**Crystals that contain zinc and their computed band gap, effective hole mass and effective electron mass**

Using VASP with rVV10, the band gap, effective hole mass and effective electron mass were calculated for 10 crystals that contain zinc, and the table below presents them side by side. Unlike the other columns, the mean atomic mass is not computed from the calculations. It is fixed by the formula alone.

| crystal | band gap (eV) | hole mass (mₑ) | mean atomic mass (u) | electron mass (mₑ) |
|---|---|---|---|---|
| ZnPbTe2 (P3m1) | 0.34 | 0.4 | 132 | 0.290 |
| ZnGeO2 (P4/nmm) | 1.17 | 0.9 | 43 | 0.506 |
| ZnPbSe2 (P6_3mc) | 0.55 | 0.8 | 108 | 0.246 |
| ZnHg2S3 (P1) | 0.96 | 1.2 | 94 | 0.428 |
| Zn2HgS3 (P1) | 0.72 | 0.7 | 71 | 0.227 |
| ZnPbTe2 (P6_3mc) | 0.41 | 0.9 | 132 | 0.204 |
| Zn5HgS6 (P1) | 0.87 | 0.6 | 60 | 0.135 |
| ZnPbSe2 (P3m1) | 0.48 | 0.5 | 108 | 0.338 |
| ZnGeO2 (P2_1/m) | 1.02 | 1.2 | 43 | 0.578 |
| ZnGeSn2O4 (P4/nmm) | 0.82 | 1.3 | 55 | 0.455 |

- Of all the crystals in the table, ZnGeO2 (P4/nmm) has the largest band gap, at 1.17 eV, whereas ZnPbTe2 (P3m1) has the smallest band gap, at 0.34 eV.
- As a tendency, the crystals whose mean atomic mass is higher show a smaller band gap, even if a few do not fit.
- ZnHg2S3 and ZnGeSn2O4 run against this tendency. ZnHg2S3 has the higher mean atomic mass (94 u against 55 u), while its band gap of 0.96 eV is larger than the 0.82 eV of ZnGeSn2O4.
- Grouping the table in two, the 4 crystals that contain lead reach a mean band gap of 0.45 eV, and the other crystals one of 0.93 eV.